# Point defects in crystals that contain nitrogen, with change in volume per atom and maximum gap near the Fermi level

Here are 9 point defects in crystals that contain nitrogen. The change in volume per atom and maximum gap near the Fermi level in each row come from PBE calculations run in SIESTA 5.4.2.

```
crystal     crystal structure                                            defect  change in volume (%)  max. gap near the Fermi level (eV)
ScInN2                   R-3m  25% Ti, +1.6% biaxial strain in the (0001) plane                  -1.8                               0.922
Sc4Al2InN7                R3m                                           4.76% O                  -0.2                               0.877
Sc2InN3                 P-3m1                         O-doped, cell of 24 atoms                   0.0                               1.063
H4NF                   P6_3mc                                           12.5% O                   0.8                               6.026
Si3N4                  P6_3/m                         C-doped, cell of 28 atoms                   1.5                               2.370
AlN               zinc blende                                          12.5% Ge                   1.7                               3.047
Sc4AlInN6                  Cm                                            25% Cd                   3.2                               1.853
Mg2SiSnN4                 I-4                                           6.25% S                   4.5                               1.570
LiZnN            half-Heusler                        Hg-doped, cell of 48 atoms                   4.6                               0.700
```

Sorting by maximum gap near the Fermi level does not bring the change in volume per atom into any clear order. The change in volume per atom ranges from -1.8 % for ScInN2 with 25% Ti up to 4.6 % for Hg-doped LiZnN.